Crystals of three elements compared by elastic constant C11, elastic constant C13, elastic constant C12 and shear modulus

None of the values in this table are measured. The elastic constant C11, elastic constant C13, elastic constant C12 and shear modulus of these 8 crystals of three elements come from PET-OMAD-S calculations carried out in UPET 0.3.1.

| crystal | C11 (GPa) | C13 (GPa) | C12 (GPa) | shear modulus (GPa) |
|---|---|---|---|---|
| Nb4VC5 (R-3m) | 464.06 | 197.5 | 164 | 150 |
| ScAl2N3 (I-4m2) | 317.97 | 144.2 | 67 | 71 |
| YCuAs2 (P4/nmm) | 171.67 | 60.4 | 63 | 42 |
| InB2Sb3 (P3m1) | 109.22 | 41.1 | 34 | 17 |
| Ge2SnPb (R3m) | 71.74 | 27.6 | 33 | 18 |
| La6MgGa (P4/mmm) | 49.85 | 25.6 | 31 | 13 |
| AlGa3Bi4 (R3m) | 67.05 | 24.4 | 29 | 17 |
| RbLiH2 (P4/mmm) | 31.06 | 5.7 | 13 | 12 |

Of all the crystals listed, Nb4VC5 has the highest shear modulus (150 GPa) and RbLiH2 the lowest (12 GPa). You will see that elastic constant C11 and shear modulus tend to rise together: where the elastic constant C11 is higher, the shear modulus is mostly higher as well. A counterexample is InB2Sb3, which has a higher elastic constant C11 than Ge2SnPb (109.22 GPa against 71.74 GPa) and still a shear modulus that is lower (17 GPa against 18 GPa).